This section collects density and volume per atom for 8 crystals with the spinel structure that contain oxygen. The values are results of MACE-MPA-0 calculations carried out with MACE. The mean atomic mass requires no calculation of the crystal. It is obtained from the formula alone.

```
crystal  mean atomic mass (u)  density (g/cm³)  volume per atom (Å³)
MnAl2O4                  24.7             4.01                 10.22
MgNi2O4                  29.4             4.71                 10.37
AlFe2O4                  29.0             4.48                 10.74
MnGa2O4                  36.9             5.41                 11.33
MnRh2O4                  46.4             6.47                 11.90
MgSc2O4                  25.5             3.46                 12.23
CdFe2O4                  41.2             5.51                 12.40
MnIn2O4                  49.8             6.02                 13.74
```

The volume per atom and the mean atomic mass tend to rise together: a larger volume per atom usually comes with a higher mean atomic mass. Not every pair follows the rule. For MgSc2O4 the volume per atom is 12.23 Å³ and for MgNi2O4 it is 10.37 Å³, yet the mean atomic mass of MgSc2O4 (25.5 u) is lower than that of MgNi2O4 (29.4 u).

Among these crystals, MnIn2O4 has the largest volume per atom (13.74 Å³), while MnAl2O4 has the smallest (10.22 Å³). The series MnAl2O4 10.22 Å³, MnGa2O4 11.33 Å³, MnIn2O4 13.74 Å³ replaces one element by the next one down the same group, and the volume per atom increases with every step.